We calculated substitution energy, distance to the site's neighbours, change in volume per atom and density of states near the Fermi level for 12 point defects in crystals that contain indium with PBEsol, using VASP 6.6.1, and put the results in the table below.

| crystal | crystal structure | defect | substitution energy (eV) | mean distance to neighbours (Å) | change in volume (%) | DOS within 0.4 eV of the Fermi level (states/eV per atom) |
|---|---|---|---|---|---|---|
| In2PN | R3m | S-doped, cell of 28 atoms | -1.9 | 2.66 | 3.976 | 0.09 |
| CaIn2Si2 | Cmm2 | As-doped, cell of 30 atoms | -0.8 | 2.78 | 0.967 | 0.21 |
| In2SbAs | R3m | Se-doped, cell of 28 atoms | -0.5 | 2.75 | -0.321 | 0.15 |
| In4Sb3As | P3m1 | Al-doped, cell of 32 atoms | -0.2 | 2.64 | -1.100 | 0.05 |
| GaIn2Te3 | P-3m1 | I-doped, cell of 24 atoms | -0.1 | 3.22 | 1.839 | 0.43 |
| InSnO4 | I-4m2 | Ge-doped, cell of 30 atoms | 0.0 | 1.90 | -2.483 | 0.97 |
| GaInPt | half-Heusler | Zn-doped, cell of 24 atoms | 0.2 | 2.58 | -1.366 | 0.42 |
| MgIn2 | I4/mmm | Cd-doped, cell of 27 atoms | 0.2 | 3.20 | 0.198 | 0.43 |
| In2Au2SnSb | Pmm2 | Pb-doped, cell of 24 atoms | 0.3 | 3.20 | 1.124 | 0.41 |
| In2Pt | antifluorite | Zn-doped, cell of 24 atoms | 0.4 | 2.72 | -1.300 | 0.41 |
| InB2As2P | P3m1 | Si-doped, cell of 24 atoms | 0.5 | 2.38 | 4.430 | 0.20 |
| GaIn2SbAs2 | P3m1 | Ge-doped, cell of 24 atoms | 0.5 | 2.53 | -0.619 | 0.13 |

There's no obvious trend connecting change in volume per atom with density of states near the Fermi level in these data. Take the 4 crystals that contain arsenic: mean density of states near the Fermi level 0.13 states/eV per atom. The others: mean density of states near the Fermi level 0.42 states/eV per atom. The range of density of states near the Fermi level runs from 0.05 states/eV per atom for Al-doped In4Sb3As up to 0.97 states/eV per atom for Ge-doped InSnO4.

These are neutral defects, and any atom added or removed is exchanged with its pure element.